**Calculated birefringence, maximum zone-centre phonon frequency without LO shift, electronic permittivity and Debye temperature of crystals that contain oxygen**

The table lists the birefringence, maximum zone-centre phonon frequency without LO shift, electronic permittivity and Debye temperature of 6 crystals that contain oxygen, calculated with r2SCAN in the unnamed code.

| crystal | birefringence, extraordinary less ordinary index | max. phonon at Γ, no LO shift (cm⁻¹) | electronic relative permittivity | elastic Debye temperature (K) |
|---|---|---|---|---|
| LaClO (P4/nmm) | -0.0590 | 463.72 | 4.038 | 325 |
| Ba2TaAlO6 (Fm-3m) | 0.0000 | 781.63 | 4.313 | 528 |
| LiNbO3 (R-3) | -0.3878 | 789.94 | 4.153 | 453 |
| HfTiO4 (I4_1md) | 0.1558 | 812.97 | 5.571 | 581 |
| SrTiO3 (I4/mcm) | 0.0025 | 835.01 | 5.652 | 647 |
| AlPO4 (I-4) | 0.0031 | 1117.17 | 2.093 | 423 |

SrTiO3 has the highest Debye temperature, 647 K, and LaClO the lowest, 325 K. The Debye temperature mostly rises with the electronic permittivity: a higher electronic permittivity tends to mean a higher Debye temperature. LaClO and AlPO4 run against this: LaClO has the higher electronic permittivity (4.038 against 2.093), yet its Debye temperature is lower (325 K against 423 K).